I calculated the minimum direct gap and minimum optical phonon frequency of 7 crystals of space group P6_3/mmc with PBEsol in the unnamed code, and the table below lists the results. Unlike the other columns, the mean atomic mass is not computed but read off the formula.

| crystal | minimum direct gap (eV) | mean atomic mass (u) | min. optical phonon at Γ (cm⁻¹) |
|---|---|---|---|
| MgO | 3.275 | 20.2 | 289 |
| NaLiO2 | 2.268 | 15.5 | 72 |
| Na3Sb | 0.427 | 47.7 | 45 |
| ScInS2 | 1.206 | 56.0 | 37 |
| CsMgBr3 | 4.087 | 79.4 | 29 |
| LuAuO2 | 2.470 | 101.0 | 22 |
| AlCuSe2 | 1.120 | 62.1 | 11 |

The minimum optical phonon frequency runs from 11 cm⁻¹ for AlCuSe2 up to 289 cm⁻¹ for MgO. I see a tendency for the mean atomic mass to be lower where the minimum optical phonon frequency is higher. I note MgO as an exception. Against NaLiO2, it has the higher minimum optical phonon frequency (289 cm⁻¹ against 72 cm⁻¹), while its mean atomic mass is higher (20.2 u against 15.5 u).